We consider 12 films with (11-20) faces. Their electron affinity, band gap and ionisation energy, given in the table, are results of PBE calculations carried out in CP2K. The structures on which these results rest had been relaxed with PBEsol beforehand.

| crystal | crystal structure | film | electron affinity (eV) | band gap (eV) | ionisation energy (eV) |
|---|---|---|---|---|---|
| ZnGeN2(11-20) | P3m1 | 7.9 Å | 5.010 | 0.2 | 5.19 |
| GaInSbP(11-20) | R3m | 6.4 Å | 4.548 | 0.3 | 4.83 |
| GeSn2Te2S(11-20) | P3m1 | 6.3 Å | 4.062 | 0.3 | 4.41 |
| MgZnO2(11-20) | – | 8 Å, Mg at the surface | 3.843 | 0.9 | 4.71 |
| Al4GaSb2P3(11-20) | R3m | 8.1 Å | 4.313 | 0.9 | 5.18 |
| ScAl2InN4(11-20) | P3m1 | 5.0 Å | 3.473 | 1.2 | 4.70 |
| AgBiS2(11-20) | R-3m | 4.0 Å | 3.361 | 1.4 | 4.72 |
| ScInN2(11-20) | P3m1 | 3.5 Å | 2.895 | 1.6 | 4.47 |
| GaInAs2(11-20) | R3m | 4.2 Å | 3.416 | 1.6 | 5.03 |
| SiGe3(11-20) | P3m1 | 5.9 Å, H-capped | 3.071 | 2.0 | 5.08 |
| Zn3SeS2(11-20) | P3m1 | 7.7 Å | 3.576 | 2.3 | 5.90 |
| La2O3(11-20) | P-3m1 | 9.8 Å | 1.044 | 2.7 | 3.74 |

The largest band gap in the table belongs to La2O3(11-20) (2.7 eV), the smallest to ZnGeN2(11-20) (0.2 eV). In most cases, the crystals whose band gap is larger are those whose electron affinity is smaller. Consider, as a counterexample, Zn3SeS2(11-20) and AgBiS2(11-20). The band gap is 2.3 eV for Zn3SeS2(11-20) and 1.4 eV for AgBiS2(11-20), whereas the electron affinity is 3.576 eV and 3.361 eV, so the electron affinity of Zn3SeS2(11-20) is larger despite its larger band gap.